The following table contains calculated values: the volume per atom, formation energy and density of 8 crystals of space group Fmmm, obtained with PBE in VASP 6.6.1. The mean atomic mass is not a result of the calculations. It follows directly from the chemical formula.

```
crystal      volume per atom (Å³)  formation energy (eV/atom)  mean atomic mass (u)  density (g/cm³)
Ti2W3                      16.449                        0.01                   129           13.068
CsSnPbBr5                  37.198                       −1.21                   107            4.790
NbReB                      12.555                       −0.38                    97           12.782
Mg3W2                      17.799                        0.39                    88            8.221
Rb2As3                     37.315                       −0.42                    79            3.522
LaTaN2O                    13.296                       −1.95                    73            9.088
Cs3Na3Br2O2                30.408                       −1.32                    66            3.601
Ti3TaSi4                   14.978                       −0.45                    55            6.054
```

The volume per atom ranges from 12.555 Å³ for NbReB to 37.315 Å³ for Rb2As3. A tendency can be seen in the table: a higher density mostly comes with a smaller volume per atom.

Ti2W3 and LaTaN2O form an exception: with density values of 13.068 g/cm³ and 9.088 g/cm³, the volume per atom of Ti2W3 (16.449 Å³) is larger than that of LaTaN2O (13.296 Å³). That Ti2W3 is denser than LaTaN2O, even with a larger volume per atom, follows from its heavier atoms: the mean atomic mass is 129 u for Ti2W3 and 73 u for LaTaN2O.